For 17 crystals of space group Pmmn, the table gives the density of states near the Fermi level and formation energy as obtained from PBE calculations carried out with SIESTA 5.4.2. No calculation enters the mean atomic mass. It follows from the formula of each crystal.

```
crystal,DOS within 0.2 eV of the Fermi level (states/eV per atom),formation energy (eV/atom),mean atomic mass (u)
Ni3Pd,2.03,0.0585,71
CoCu2Sn,0.68,0.1351,76
NiPd2Sn,0.56,-0.3088,98
NiCu2Sn,0.46,-0.0209,76
ZrTiSi2,0.44,-0.5705,49
HfNbSi2,0.43,-0.4268,82
Cu2SnBi,0.39,0.2170,114
HfTiN2,0.37,-1.9142,64
AgAu3,0.32,-0.0342,175
InAu3,0.32,-0.1282,176
ScTiN2,0.32,-2.0981,30
Au3Pd,0.29,-0.0524,174
BSbN2,0.29,0.1135,40
Cu3Ge,0.28,-0.0167,66
Cu3Sn,0.27,0.0163,77
Hf2CN,0.19,-1.5370,96
ScBN2,0.14,-1.0688,21
```

No clear trend links the formation energy to the density of states near the Fermi level among the entries listed. The formation energy ranges from -2.0981 eV/atom for ScTiN2 to 0.2170 eV/atom for Cu2SnBi.